# Crystals that contain aluminium: mean nearest-neighbour distance, Fermi velocity and band gap

Listed below are 8 crystals that contain aluminium together with their mean nearest-neighbour distance, Fermi velocity and band gap. These values were obtained from calculations with revPBE performed in GPAW.

| crystal | structure | mean nearest-neighbour distance (Å) | mean Fermi velocity (×10⁵ m/s) | band gap (eV) |
|---|---|---|---|---|
| AlFeCo2 | Heusler | 2.4879 | 6.4 | 0.00 |
| AlCo | WC type | 2.4899 | 4.4 | 0.00 |
| AlFe | CsCl type | 2.5101 | 3.0 | 0.00 |
| AlFe2Mo | Heusler | 2.5469 | 1.8 | 0.00 |
| AlRu | WC type | 2.5831 | 5.9 | 0.00 |
| Al2Cu | CdI2 type | 2.6016 | 9.6 | 0.00 |
| AlRu | CsCl type | 2.6155 | 5.3 | 0.00 |
| VAl | WC type | 2.7379 | 3.5 | 0.00 |

Of the crystals in the table, VAl had the largest mean nearest-neighbour distance, at 2.7379 Å, and AlFeCo2 the smallest, at 2.4879 Å. Ordering the crystals by Fermi velocity did not bring their mean nearest-neighbour distance into any evident pattern.

revPBE commonly yields band gaps smaller than the measured ones.